I calculated the mean nearest-neighbour distance and bulk modulus of 6 crystals of space group Cm with PBEsol, using VASP, and collected the results in the following table. Unlike the other columns, the mean atomic mass did not come from the calculations, since it follows from the formula alone.

| crystal | mean nearest-neighbour distance (Å) | mean atomic mass (u) | bulk modulus (GPa) |
|---|---|---|---|
| Zn6Te5Se | 2.55 | 92.44 | 52.56 |
| TaNb3As2P2 | 2.54 | 83.93 | 192.71 |
| Si2Ge3Sn | 2.44 | 65.46 | 68.52 |
| AlGa2In2P5 | 2.39 | 55.09 | 76.82 |
| Ga3InN4 | 1.97 | 47.50 | 169.74 |
| AlGaInN3 | 1.95 | 42.26 | 171.25 |

I found that the mean atomic mass and the mean nearest-neighbour distance put the crystals in the same order, with no exceptions. The largest mean nearest-neighbour distance in the table was found for Zn6Te5Se, at 2.55 Å, while the smallest mean nearest-neighbour distance was that of AlGaInN3, at 1.95 Å.